**Crystals that contain tantalum: computed density and mean nearest-neighbour distance**

In the following table, 10 crystals that contain tantalum are compared by their density and mean nearest-neighbour distance, each value calculated with PET-OMat-S in UPET 0.3.1.

| crystal | structure | density (g/cm³) | mean nearest-neighbour distance (Å) |
|---|---|---|---|
| TaW2N3 | Amm2 | 15.45 | 2.21 |
| TaAl | CsCl type | 10.31 | 2.79 |
| Ta3Al | Pm-3n | 13.43 | 2.68 |
| Zr3Ta3Sb4 | Amm2 | 10.07 | 2.88 |
| Ta2PC | P4/mmm | 12.12 | 2.40 |
| Ta3NbV2N6 | P321 | 10.47 | 2.07 |
| TaAl5Pt2 | I4/mmm | 9.36 | 2.60 |
| BaLi2Ta2O7 | I4/mmm | 6.94 | 2.07 |
| Ta2FeO6 | P4_2/mnm | 7.90 | 2.01 |
| TaNb4 | Fmmm | 10.03 | 2.85 |

The mean nearest-neighbour distance spans from 2.01 Å for Ta2FeO6 up to 2.88 Å for Zr3Ta3Sb4. As far as this table shows, the mean nearest-neighbour distance cannot be told from the density. For TaAl, the density is 10.31 g/cm³ and the mean nearest-neighbour distance is 2.79 Å. For Ta3NbV2N6, the density is nearly the same at 10.47 g/cm³, while the mean nearest-neighbour distance is clearly different at 2.07 Å.